Maximum atomic spin moment and density of states near the Fermi level were calculated for 14 point defects in crystals that contain cobalt with PBEsol in Quantum ESPRESSO and are collected below.

| crystal | crystal structure | defect | max. spin moment of an atom (μB) | DOS within 0.4 eV of the Fermi level (states/eV per atom) |
|---|---|---|---|---|
| Li2CoNiO4 | Imma | Cd-doped, cell of 32 atoms | 0.6 | 0.300 |
| Al3CoCu2 | P4/mmm | Al vacancy (next to 6 Al and 8 Cu), cell of 23 atoms | 0.5 | 0.347 |
| MnCoTeC | Pmn2_1 | N-doped, cell of 32 atoms | 2.0 | 0.611 |
| SrCo2P2 | I4/mmm | 10% Sb | 0.4 | 0.708 |
| CoMo15 | Pm-3m | Mo vacancy (site 1 of 4), cell of 31 atoms | 1.2 | 0.841 |
| Fe2Co3Ni3 | P4mm | 8.33% Pt | 2.7 | 0.855 |
| Fe3Co2Pd | P4/mmm | 16.7% Pt | 2.8 | 0.862 |
| CoO | R-3m | Co vacancy, cell of 27 atoms | 2.3 | 0.865 |
| Fe3Co2Ni | P4/mmm | Fe vacancy (next to 8 Co and 6 Fe), cell of 23 atoms | 2.7 | 0.878 |
| MnCo | CsCl type | Pt-doped, cell of 32 atoms | 2.7 | 0.886 |
| Co | hcp | 2.78% Au | 1.7 | 0.893 |
| Co3Mo | P6_3/mmc | V-doped, cell of 24 atoms | 0.4 | 0.897 |
| Co2B | I4/mcm | Cl-doped, cell of 24 atoms | 1.0 | 1.025 |
| TiCo2 | cubic Laves | Co-on-Ti antisite, cell of 24 atoms | 1.4 | 1.368 |

The 3 crystals that contain iron average 2.7 μB in maximum atomic spin moment. The others average 1.3 μB. The table gives no clear link between maximum atomic spin moment and density of states near the Fermi level.